### Mean nearest-neighbour distance and formation energy of crystals that contain tungsten

Below are mean nearest-neighbour distance and formation energy for 10 crystals that contain tungsten. The values come from PBEsol calculations run in the unnamed plane-wave code. Mean atomic mass is a property of the formula, not a result of these runs.

| crystal | structure | mean atomic mass (u) | mean nearest-neighbour distance (Å) | formation energy (eV/atom) |
|---|---|---|---|---|
| Ti2W3N5 | P-6m2 | 71.73 | 2.1418 | −1.01 |
| TaRhW2 | P4/mmm | 162.88 | 2.6791 | 0.03 |
| TaRu2W | Heusler | 141.73 | 2.6967 | 0.09 |
| NaInW2O8 | P2/c | 52.79 | 1.8972 | −2.11 |
| Nb2Co7WMo3 | R3m | 82.31 | 2.4661 | −0.11 |
| TiW | Cmmm | 115.85 | 2.7057 | −0.03 |
| NaW2S4 | P2/m | 74.13 | 2.4832 | −0.71 |
| Zr2W2C3 | R3m | 83.74 | 2.1809 | −0.51 |
| W2Mo | I4/mmm | 154.54 | 2.7235 | −0.01 |
| TiW7 | Im-3m | 166.84 | 2.7263 | −0.07 |

Of all entries, TiW7 shows the largest mean nearest-neighbour distance (2.7263 Å) and NaInW2O8 the smallest (1.8972 Å). The table shows a tendency: a higher mean atomic mass goes mostly with a larger mean nearest-neighbour distance. TaRhW2 and TiW go against this. TaRhW2 has the higher mean atomic mass (162.88 u against 115.85 u), yet its mean nearest-neighbour distance is smaller: 2.6791 Å against 2.7057 Å.